**Chlorine vacancies compared by maximum gap near the Fermi level and maximum atomic spin moment**

For 6 chlorine vacancies, the maximum gap near the Fermi level and maximum atomic spin moment listed here come from calculations with HSE06, carried out in VASP. Before these calculations, the crystal structures had been relaxed with a different method, PBE.

| crystal | crystal structure | defect | max. gap near the Fermi level (eV) | max. spin moment of an atom (μB) |
|---|---|---|---|---|
| CsMgCl3 | P6_3/mmc | Cl vacancy, cell of 29 atoms | 4.10 | 0.048 |
| K2NaCl3 | P-3m1 | Cl vacancy (next to 3 K and 3 Na), −1.2% biaxial strain in the (0001) plane, cell of 23 atoms | 4.70 | 0.011 |
| Cs4TiGeCl12 | R-3m | Cl vacancy (next to 1 Ti), cell of 35 atoms | 2.01 | 0.897 |
| K4I3Cl | Pm-3m | Cl vacancy, cell of 31 atoms | 4.25 | 0.004 |
| Na3ICl2 | P-3m1 | Cl vacancy, cell of 23 atoms | 2.24 | 0.012 |
| TlCl | rock salt | Cl vacancy, cell of 31 atoms | 2.23 | 0.040 |

Broadly speaking, a larger maximum gap near the Fermi level goes hand in hand with a smaller maximum atomic spin moment in this table. The comparison between the Cl vacancy in CsMgCl3 and the Cl vacancy in Na3ICl2 breaks the pattern. The maximum gap near the Fermi level is 4.10 eV for the Cl vacancy in CsMgCl3 and 2.24 eV for the Cl vacancy in Na3ICl2, but the maximum atomic spin moment of the Cl vacancy in CsMgCl3, 0.048 μB, is larger than the 0.012 μB found for the Cl vacancy in Na3ICl2. Of all the crystals listed, the Cl vacancy in Cs4TiGeCl12 has the largest maximum atomic spin moment, namely 0.897 μB, and the Cl vacancy in K4I3Cl the smallest, namely 0.004 μB.